## Table of crystals that contain lead with density and mean nearest-neighbour distance

The density and mean nearest-neighbour distance of 12 crystals that contain lead are given below. Each value is a calculated result. The calculations used r2SCAN in VASP 6.6.1.

```
crystal,structure,density (g/cm³),mean nearest-neighbour distance (Å)
Pb2IN,R-3m,8.87,2.82
GePbSe2,P4/mmm,6.99,2.96
Sn3PbO8,Immm,7.58,2.07
Cd2GePbAs4,I-4,6.04,2.54
KPb,P4/mmm,5.90,3.47
HfPbO3,R3m,10.13,2.11
GeSn2Pb4C,P3m1,7.53,2.59
CdPb3Se4,C2/m,7.83,2.94
Pb2SeS,P4/mmm,7.75,3.04
Ti2SnPbO6,I4mm,6.47,1.97
TaPb2BiO6,P4/mmm,9.80,2.22
ZnCu2PbS4,Pmn2_1,5.31,2.34
```

HfPbO3 has the highest density in the table, at 10.13 g/cm³. ZnCu2PbS4 has the lowest, at 5.31 g/cm³. The density and the mean nearest-neighbour distance seem unrelated in this set. The mean density is 8.50 g/cm³ for the 4 crystals that contain oxygen. It is 7.03 g/cm³ for the others.